MACE-MPA-0 calculations in MACE give the density and mean nearest-neighbour distance shown below for 13 crystals of space group Pmm2. The column of mean atomic mass needs no calculation, since the formula fixes it. Some of these crystals exist only on paper, and calculations of this kind do not show which can be made.

```
crystal,density (g/cm³),mean atomic mass (u),mean nearest-neighbour distance (Å)
CuPd3Sn2Bi2,9.9,129.8,2.7332
PtRu3,14.6,124.6,2.6831
NbWC2,11.4,75.2,2.2125
Ni12Sn3Sb,9.5,73.9,2.5627
ZrCu6Mo,8.6,71.1,2.5962
FeNi2Pd,9.3,69.9,2.5479
SrHf2SnO6,7.6,65.9,2.1230
AlNi6Sb,8.6,62.6,2.5247
TaRuSn2O6,7.5,61.5,2.0405
Hf3SiO8,8.8,57.6,1.9021
Ba3ZrTi2O9,5.8,49.5,2.1347
Sr4ZrHfTi2O12,5.5,45.4,2.0804
Si3GeO8,4.6,23.7,1.7892
```

A higher mean atomic mass mostly goes with a higher density. Compared with Hf3SiO8, SrHf2SnO6 has a higher mean atomic mass (65.9 u, 57.6 u) and still a lower density (7.6 g/cm³, 8.8 g/cm³). A larger volume per atom, 14.5 Å³ against 10.9 Å³, makes SrHf2SnO6 less dense than Hf3SiO8, even though its atoms are heavier. PtRu3 shows the highest density here (14.6 g/cm³), while Si3GeO8 shows the lowest (4.6 g/cm³).